Minimum direct gap, ionisation energy, mean nearest-neighbour distance and electron affinity of films with (001) faces that contain oxygen from calculation

We calculated the minimum direct gap, ionisation energy, mean nearest-neighbour distance and electron affinity of 10 films with (001) faces that contain oxygen using r2SCAN+rVV10 as implemented in the unnamed code, and the results are collected in the following table.

```
crystal      crystal structure    film  minimum direct gap (eV)  ionisation energy (eV)  mean nearest-neighbour distance (Å)  electron affinity (eV)
ZnMoO4(001)               P2/c   9.7 Å                     3.22                    8.05                               1.8136                    5.00
ZrSiO4(001)             I4_1/a  10.5 Å                     4.67                    7.73                               1.7276                    3.17
ZnGeO3(001)               Pnma  10.0 Å                     2.16                    7.33                               1.8953                    5.31
BeO(001)              P4_2/mnm  12.1 Å                     6.13                    7.30                               1.5855                    1.17
MoPbO4(001)             I4_1/a   9.2 Å                     2.92                    7.09                               1.8989                    4.35
BaMoO4(001)             I4_1/a   6.3 Å                     4.41                    6.96                               1.9226                    2.54
TaInO4(001)               P2/c   7.8 Å                     3.21                    6.91                               1.9292                    3.69
TiO2(001)             I4_1/amd   7.2 Å                     2.26                    6.49                               1.9276                    4.57
CdO(001)              P4_2/mnm   5.4 Å                     0.69                    5.61                               2.1353                    4.92
MgO(001)             rock salt  12.6 Å                     4.24                    5.46                               2.0932                    1.23
```

In general, a higher ionisation energy goes along with a smaller mean nearest-neighbour distance in this set. Not all pairs follow the trend. For ZnMoO4(001), the ionisation energy is higher than for BeO(001) (8.05 eV against 7.30 eV), while the mean nearest-neighbour distance of ZnMoO4(001) (1.8136 Å) is larger than that of BeO(001) (1.5855 Å). The mean nearest-neighbour distance ranges from 1.5855 Å for BeO(001) to 2.1353 Å for CdO(001).